Calculations with PBE in VASP gave mean nearest-neighbour distance and density for 12 crystals of space group P2/m, as tabulated below. Mean atomic mass is taken from the formula and is not an output of the calculations.

| crystal | mean nearest-neighbour distance (Å) | density (g/cm³) | mean atomic mass (u) |
|---|---|---|---|
| CsK3Hg4Sb4 | 3.18 | 5.605 | 128.3 |
| Sn4Sb2BrCl | 3.11 | 5.486 | 104.2 |
| Fe2CoPt | 2.62 | 11.851 | 91.4 |
| Co3CuTe4 | 2.61 | 8.421 | 93.8 |
| Sc4Te3O3 | 2.41 | 5.259 | 61.1 |
| CoNiIrRuSi8 | 2.35 | 6.182 | 53.0 |
| LaScF6 | 2.21 | 4.061 | 37.2 |
| Hf2TiWN4 | 2.19 | 12.407 | 80.6 |
| Ga5InN6 | 2.08 | 7.170 | 45.6 |
| Co2PdPtO4 | 1.94 | 9.527 | 60.4 |
| Nb2O5 | 1.93 | 4.489 | 38.0 |
| Al2GaInCu4O8 | 1.91 | 5.583 | 38.8 |

CsK3Hg4Sb4 has the largest mean nearest-neighbour distance, 3.18 Å, and Al2GaInCu4O8 the smallest, 1.91 Å. The table shows a tendency for mean atomic mass to be higher where mean nearest-neighbour distance is larger. An exception: LaScF6 has a mean nearest-neighbour distance of 2.21 Å against 1.94 Å for Co2PdPtO4, so the larger value, but a mean atomic mass of 37.2 u against 60.4 u, which is lower. The mean nearest-neighbour distance of LaScF6 is 2.21 Å, close to 2.19 Å for Hf2TiWN4. Their mean atomic mass values, 37.2 u and 80.6 u, are clearly apart.

Some of these crystals exist only on paper. Calculations of this kind cannot show whether all of them can be made.